### Results for crystals that contain zinc: mean nearest-neighbour distance and density

I calculated the mean nearest-neighbour distance and density of 15 crystals that contain zinc with rigid-ion Morse, using LAMMPS, and the values are collected below. I list the mean atomic mass for reference. It comes from the formula, not from the calculations.

| crystal | structure | mean atomic mass (u) | mean nearest-neighbour distance (Å) | density (g/cm³) |
|---|---|---|---|---|
| MgZn3O4 | R-3m | 35.56 | 2.090 | 6.440 |
| Mg2Zn2GeSn3O12 | R3 | 40.01 | 1.976 | 6.066 |
| MgZn3O4 | Pc | 35.56 | 1.964 | 5.018 |
| ZrZn2GeO6 | R3 | 39.06 | 1.942 | 6.205 |
| BaZnO2 | P3_121 | 58.68 | 2.137 | 5.707 |
| MgZn5O6 | C2 | 37.27 | 1.964 | 5.275 |
| CaZn6O7 | Imm2 | 38.88 | 1.982 | 5.222 |
| CaZn3O4 | Pm-3m | 37.53 | 2.197 | 5.872 |
| MgZnSiO4 | I2_12_12_1 | 25.97 | 1.714 | 3.761 |
| Mg3ZnO4 | P4/mmm | 25.29 | 2.099 | 4.462 |
| TiZnO3 | R3c | 32.25 | 1.937 | 5.295 |
| Mg2Zn3O5 | Imm2 | 32.47 | 1.967 | 4.555 |
| MgZn2O3 | I-4m2 | 33.84 | 1.968 | 4.760 |
| Ca5ZnO6 | P-6m2 | 30.15 | 2.244 | 3.133 |
| CaZn2O3 | I-4m2 | 36.47 | 2.026 | 4.459 |

- The highest density I found is that of MgZn3O4 (R-3m) (6.440 g/cm³). The lowest density is that of Ca5ZnO6 (3.133 g/cm³).
- The density and the mean atomic mass tend to go together: a higher density mostly comes with a higher mean atomic mass.
- Compared with CaZn2O3, TiZnO3 has a higher density (5.295 g/cm³ against 4.459 g/cm³) and still a mean atomic mass that is lower (32.25 u against 36.47 u).
- I find CaZn2O3 less dense than TiZnO3, although its atoms are heavier. The explanation is the volume per atom, which is 13.58 Å³ for CaZn2O3 and 10.11 Å³ for TiZnO3.